## Shear modulus, mean nearest-neighbour distance, Poisson's ratio and density in crystals of space group Cmmm, calculated values

This table covers 7 crystals of space group Cmmm. It shows the shear modulus, mean nearest-neighbour distance, Poisson's ratio and density of each. The values were computed with PBEsol, using VASP.

| crystal | shear modulus (GPa) | mean nearest-neighbour distance (Å) | Poisson's ratio | density (g/cm³) |
|---|---|---|---|---|
| TaNb | 54 | 2.8418 | 0.3746 | 12.82 |
| YAlIn2N4 | 103 | 2.1978 | 0.2693 | 7.00 |
| SnPb3Se4 | 30 | 3.0146 | 0.2657 | 7.87 |
| Y3GaN4 | 91 | 2.2959 | 0.2656 | 6.11 |
| Y3AlN4 | 104 | 2.3018 | 0.2492 | 5.58 |
| Y3InN4 | 105 | 2.3818 | 0.2427 | 6.53 |
| SiGeO4 | 167 | 1.8093 | 0.2371 | 5.29 |

The density mostly grows with the Poisson's ratio. A few crystals may break this pattern. Compare YAlIn2N4 with SnPb3Se4. The Poisson's ratio is higher for YAlIn2N4, at 0.2693 against 0.2657. The density of YAlIn2N4, 7.00 g/cm³, is nevertheless lower than that of SnPb3Se4, 7.87 g/cm³.